The table lists the minimum optical phonon frequency, maximum zone-centre phonon frequency without LO shift and lattice parameter a of 7 crystals with the rutile structure, calculated with PET-OMat-S+D3(BJ) in UPET.

```
crystal  min. optical phonon at Γ (cm⁻¹)  max. phonon at Γ, no LO shift (cm⁻¹)  a (Å)
SiS2                              -60.57                                   525   5.51
MgF2                              -39.46                                   507   4.65
ZnF2                              -34.52                                   502   4.76
HgF2                               31.82                                   450   5.05
SiSe2                            -112.12                                   390   5.92
HfSe2                             -28.79                                   249   6.36
SnSe2                             -64.83                                   202   6.41
```

A higher maximum zone-centre phonon frequency without LO shift is, for most entries, accompanied by a smaller lattice parameter a. This does not apply to every pair. SiS2 has a higher maximum zone-centre phonon frequency without LO shift than ZnF2 (525 cm⁻¹ and 502 cm⁻¹) and nevertheless a larger lattice parameter a (5.51 Å and 4.76 Å). SnSe2 and MgF2 mark the two ends of the lattice parameter a range, at 6.41 Å and 4.65 Å respectively. In the table, negative phonon frequencies stand for imaginary frequencies. Where they occur, the structure is not stable in the given form.